For 18 crystals that contain hydrogen, the table gives the band gap and mean nearest-neighbour distance obtained from PBE calculations in VASP.

<table>
<tr><th>crystal</th><th>structure</th><th>band gap (eV)</th><th>mean nearest-neighbour distance (Å)</th></tr>
<tr><td>Li2PtH2</td><td>I4/mmm</td><td>0.0</td><td>1.79</td></tr>
<tr><td>K2FeAgH6</td><td>P4/mmm</td><td>0.0</td><td>1.94</td></tr>
<tr><td>K4InAgH8</td><td>Cmmm</td><td>0.0</td><td>2.10</td></tr>
<tr><td>VH2</td><td>fluorite</td><td>0.0</td><td>1.82</td></tr>
<tr><td>MnNiH4</td><td>Cmmm</td><td>0.0</td><td>1.68</td></tr>
<tr><td>PtH</td><td>rock salt</td><td>0.0</td><td>2.10</td></tr>
<tr><td>LiAgPtH2</td><td>C2/c</td><td>0.0</td><td>1.82</td></tr>
<tr><td>LiNiH2</td><td>P4/mmm</td><td>0.0</td><td>1.84</td></tr>
<tr><td>NaCuPdH4</td><td>I-4m2</td><td>0.0</td><td>1.84</td></tr>
<tr><td>AlGa3H12</td><td>R-3m</td><td>0.7</td><td>1.75</td></tr>
<tr><td>Cr2PbAs2H2O10</td><td>C2/m</td><td>0.8</td><td>1.63</td></tr>
<tr><td>NaCuH2Se2</td><td>Pccm</td><td>1.1</td><td>1.91</td></tr>
<tr><td>CaMgHN</td><td>I4_1md</td><td>1.6</td><td>2.22</td></tr>
<tr><td>NaH2N</td><td>Fddd</td><td>1.9</td><td>1.38</td></tr>
<tr><td>BaNaSrLiH6</td><td>F-43m</td><td>2.0</td><td>2.13</td></tr>
<tr><td>NaLi3H4</td><td>Pm-3m</td><td>3.5</td><td>2.14</td></tr>
<tr><td>Mg2WMoH4O10</td><td>P1</td><td>4.1</td><td>1.55</td></tr>
<tr><td>H4NF</td><td>P6_3mc</td><td>6.0</td><td>1.15</td></tr>
</table>

The mean nearest-neighbour distance ranges from 1.15 Å for H4NF to 2.22 Å for CaMgHN. Between the mean nearest-neighbour distance and the band gap, no clear relation can be seen in these results.